Table: mean nearest-neighbour distances for crystals that contain antimony

For this entry we calculated the mean nearest-neighbour distances of 8 crystals that contain antimony, using LDA as implemented in CP2K. Keep in mind that the mean atomic mass is fixed by the formula and is not an output of the calculations.

| crystal | mean atomic mass (u) | mean nearest-neighbour distance (Å) |
|---|---|---|
| SnSb (Pmma) | 120.23 | 3.0221 |
| Al3Ga2Sb5 (C2) | 82.92 | 2.6299 |
| Al4Sb3As (Amm2) | 68.52 | 2.5483 |
| Ga2InSb2P (P3m1) | 88.13 | 2.5238 |
| AlIn3SbAsP2 (Cm) | 78.76 | 2.4906 |
| Ga4SbAsP2 (Cm) | 67.19 | 2.3832 |
| Al3Sb2N (Imm2) | 56.41 | 2.1479 |
| GaInSb2N4 (Pm) | 60.51 | 1.9970 |

- Where the mean atomic mass is higher, the mean nearest-neighbour distance is usually larger too.
- An exception to watch for is Ga2InSb2P. Its mean atomic mass of 88.13 u is above the 82.92 u of Al3Ga2Sb5, and still its mean nearest-neighbour distance (2.5238 Å) is smaller than that of Al3Ga2Sb5 (2.6299 Å).
- No crystal in the table has a mean nearest-neighbour distance above that of SnSb (3.0221 Å) or below that of GaInSb2N4 (1.9970 Å).